Results for sheets that contain tellurium: electron affinity and ionisation energy

Here we have 10 sheets that contain tellurium. Their electron affinity and ionisation energy were computed with r2SCAN, using GPAW 26.7.0. For the structures, we relied on a prior relaxation with PBEsol.

```
crystal   electron affinity (eV)  ionisation energy (eV)
Pb4Te3Se                    3.36                     4.6
SnSb2Te4                    4.12                     4.9
PtSnTe4                     4.83                     4.9
GeSb2Te4                    4.07                     4.9
Sb2Te2Se                    4.17                     5.0
PbSb2Te4                    4.17                     5.2
PbBi2Te4                    4.25                     5.6
Bi2Te2Se                    4.42                     5.6
Sc2Te2Se                    4.71                     5.6
ZrTe2O8                     6.06                     9.4
```

Looking at the ionisation energy, ZrTe2O8 sits at the top with 9.4 eV, while Pb4Te3Se is at the bottom with 4.6 eV. As a rule, crystals with a higher ionisation energy here also have a larger electron affinity, though not every pair follows it. The tendency does not hold for PbSb2Te4 and PtSnTe4. The ionisation energy is 5.2 eV for PbSb2Te4 and 4.9 eV for PtSnTe4, while the electron affinity is 4.17 eV and 4.83 eV respectively, so the electron affinity of PbSb2Te4 is smaller.